**Computed mean nearest-neighbour distance and density for crystals of three elements**

Using PBEsol in Quantum ESPRESSO 7.5, mean nearest-neighbour distance and density were calculated for 12 crystals of three elements, and the table gives the results. The mean atomic mass is not a result of the calculations but follows directly from the formula.

```
crystal      structure  mean atomic mass (u)  mean nearest-neighbour distance (Å)  density (g/cm³)
Ba3SrTe4         Pm-3m                126.25                               3.4376            5.161
Cs2PdI6          Fm-3m                125.96                               2.9699            5.409
Li4I3Cl          Pm-3m                 55.49                               2.8748            3.878
HgCdTe2         Pmn2_1                142.05                               2.8191            6.816
TiNbAl2           Amm2                 48.68                               2.7947            5.032
GaInBi2           P3m1                150.63                               2.7902            7.183
TaRuSb    half-Heusler                134.59                               2.6524           11.669
Mg2ZnO3           Immm                 27.00                               2.1039            4.732
Al3NiN           Pm-3m                 30.73                               2.1032            4.352
Si5Pb3C4          P3m1                 67.51                               2.0656            6.617
Ca2Nb2O7         Fd-3m                 34.36                               2.0470            4.459
SrCu2O3           Cmmm                 43.78                               2.0071            5.608
```

Looking at the density alone, the range runs from 3.878 g/cm³ for Li4I3Cl to 11.669 g/cm³ for TaRuSb. As a rule, a higher mean atomic mass goes with a higher density in this table. Against the trend, the density of Li4I3Cl (3.878 g/cm³) is lower than that of Mg2ZnO3 (4.732 g/cm³), even though the mean atomic mass of Li4I3Cl is higher, 55.49 u against 27.00 u. In Li4I3Cl the atoms are heavier than in Mg2ZnO3, yet Li4I3Cl is less dense. The larger volume per atom accounts for this: 23.8 Å³ for Li4I3Cl against 9.5 Å³ for Mg2ZnO3, and density is mean atomic mass over volume per atom.